Below are 10 crystals of two elements with their density and electron mean free path at 300 K, all computed with PBEsol using the unnamed plane-wave code.

| crystal | structure | density (g/cm³) | electron mean free path at 300 K (nm) |
|---|---|---|---|
| Ta3Rh | Pm-3n | 16.08 | 6.8 |
| W3Mo5 | Im-3m | 13.85 | 13.6 |
| LiPd7 | Fm-3m | 10.96 | 6.8 |
| Mo3Sn | Pm-3n | 10.40 | 5.8 |
| Cu7Pd | Fm-3m | 9.70 | 43.5 |
| Ti3Pt | Pm-3n | 9.10 | 1.9 |
| YNi2 | cubic Laves | 7.76 | 10.9 |
| MoP2 | C2/m | 6.11 | 7.6 |
| Al3Ag | Pmmm | 4.80 | 13.4 |
| TiAl3 | Cmmm | 3.36 | 10.2 |

The table shows no clear relation between electron mean free path at 300 K and density. Of all entries, Cu7Pd reaches the longest electron mean free path at 300 K, 43.5 nm, while Ti3Pt has the shortest electron mean free path at 300 K, 1.9 nm. For W3Mo5, the electron mean free path at 300 K is 13.6 nm and the density is 13.85 g/cm³. For Al3Ag, they are 13.4 nm and 4.80 g/cm³. The electron mean free paths at 300 K nearly agree, while the densities do not.